Computed elastic constant C44, minimum direct gap and bulk modulus for a set of crystals of two elements

Using VASP at the MS2 level, the elastic constant C44, minimum direct gap and bulk modulus were computed for 7 crystals of two elements, and the table below reports them.

```
crystal             C44 (GPa)  minimum direct gap (eV)  bulk modulus (GPa)
GaN (rock salt)           199                     2.99               246.5
GaN (wurtzite)            117                     2.07               189.3
GaAs (zinc blende)         53                     0.97                72.0
MgTe (wurtzite)            12                     3.17                38.0
KI (CsCl type)              4                     4.42                14.4
RbI (CsCl type)             5                     4.46                13.1
CsI (CsCl type)             6                     4.65                11.6
```

Looking at the bulk modulus column, GaN (rock salt) stands at the top with 246.5 GPa, whereas CsI, at 11.6 GPa, has the lowest bulk modulus of the table. The two properties tend to move in opposite directions: where the bulk modulus is higher, the minimum direct gap is usually smaller. The comparison between GaN (rock salt) and GaAs departs from this pattern, since GaN (rock salt) has the higher bulk modulus, 246.5 GPa against 72.0 GPa, while its minimum direct gap is larger, 2.99 eV against 0.97 eV. Averaged over the 3 crystals that contain gallium, the bulk modulus is 169.3 GPa. For the rest of the table the mean is 19.3 GPa.